**The density, formation energy and minimum optical phonon frequency of crystals of space group R3m**

Using UPET and PET-MAD-S 1.6+D3(BJ), we calculated the density, formation energy and minimum optical phonon frequency for 9 crystals of space group R3m, and the table shows the results. The mean atomic mass is not a calculated result. It follows directly from each crystal's formula.

```
crystal	density (g/cm³)	mean atomic mass (u)	formation energy (eV/atom)	min. optical phonon at Γ (cm⁻¹)
ZnPbTeSe	6.25	120	-0.4017	25.7
InBi3Se3S3	6.77	107	-0.5315	18.6
GaInSe2	5.32	86	-0.6514	45.7
LuAgPF	8.52	83	-1.7368	88.0
Zn2CdHgS4	5.36	72	-0.7746	22.0
SiPbN2	7.28	66	-0.2606	128.8
ZnSnN2	6.57	53	-0.0634	96.3
ZnGeN2	6.05	42	-0.2317	133.1
ZnSiN2	4.89	30	-0.7391	180.9
```

Crystals with a higher mean atomic mass tend to have a lower minimum optical phonon frequency, though not in every case. Compare GaInSe2 with Zn2CdHgS4. GaInSe2 has a higher mean atomic mass, 86 u against 72 u, and still its minimum optical phonon frequency, at 45.7 cm⁻¹, is higher than that of Zn2CdHgS4, at 22.0 cm⁻¹. ZnSiN2 has the highest minimum optical phonon frequency in the table, at 180.9 cm⁻¹, and InBi3Se3S3 the lowest, at 18.6 cm⁻¹.